MEAM calculations in LAMMPS 22 Jul 2025 give the mean nearest-neighbour distance and surface energy shown below for 11 films with (11-20) faces.

| crystal | crystal structure | film | mean nearest-neighbour distance (Å) | surface energy (J/m²) |
|---|---|---|---|---|
| Cu2Pt(11-20) | P-3m1 | 5.4 Å | 2.478 | 1.7 |
| Ti(11-20) | hcp | 4.4 Å | 2.770 | 2.5 |
| Nb4C3(11-20) | R3m | 7.8 Å | 2.184 | 2.5 |
| Al3Ni(11-20) | R-3m | 7.2 Å | 2.546 | 1.1 |
| FePd(11-20) | R-3m | 9.3 Å | 2.590 | 2.0 |
| NiCu(11-20) | R-3m | 4.9 Å | 2.431 | 1.6 |
| TiAl(11-20) | WC type | 8.5 Å | 2.757 | 1.8 |
| TiAl2Ni3(11-20) | P-3m1 | 6.1 Å | 2.459 | 1.9 |
| CaMg(11-20) | R-3m | 14.8 Å | 3.325 | 0.5 |
| Rh(11-20) | hcp | 9.5 Å | 2.668 | 2.9 |
| Zr(11-20) | hcp | 6.5 Å | 3.010 | 2.3 |

In this set, the mean nearest-neighbour distance does not follow the surface energy in any clear way.